# Computed minimum optical phonon frequency and density for crystals that contain tellurium

The table below lists the minimum optical phonon frequency and density of 15 crystals that contain tellurium, calculated with PET-OMat-S+D3(BJ) in UPET.

| crystal | structure | min. optical phonon at Γ (cm⁻¹) | density (g/cm³) |
|---|---|---|---|
| Zn4Te3S | Cm | 32.1 | 5.4 |
| GaIn5Te2Se4 | Cm | 33.0 | 5.5 |
| GaInTe2 | P6_3mc | 18.8 | 5.6 |
| NaScTe2 | I4/mcm | 33.0 | 4.6 |
| Bi2Sb4Te6Se3 | C2/m | 34.4 | 6.9 |
| Sb2TeSe2 | R-3m | 61.7 | 6.2 |
| WMoTeS3 | P3m1 | 30.0 | 7.3 |
| ZnCdHgTe3 | P3m1 | 15.8 | 6.5 |
| As2Te3 | C2/m | 47.9 | 6.4 |
| MgCdTe2 | P3m1 | 28.2 | 4.8 |
| CdHgTeSe | Pmm2 | 15.7 | 6.7 |
| AsPTeSe2 | Cm | 43.7 | 5.5 |
| HgZnTe2 | P3m1 | 23.1 | 6.8 |
| MgTe2 | Pa-3 | 58.6 | 5.5 |
| ZnCdTe2 | P3m1 | 28.7 | 5.7 |

At 61.7 cm⁻¹, Sb2TeSe2 has the highest minimum optical phonon frequency in the table, and CdHgTeSe, at 15.7 cm⁻¹, has the lowest. For the crystals listed, the density varies without any clear dependence on the minimum optical phonon frequency. For the 3 crystals that contain mercury, the mean minimum optical phonon frequency comes to 18.2 cm⁻¹, whereas the other crystals average 37.5 cm⁻¹.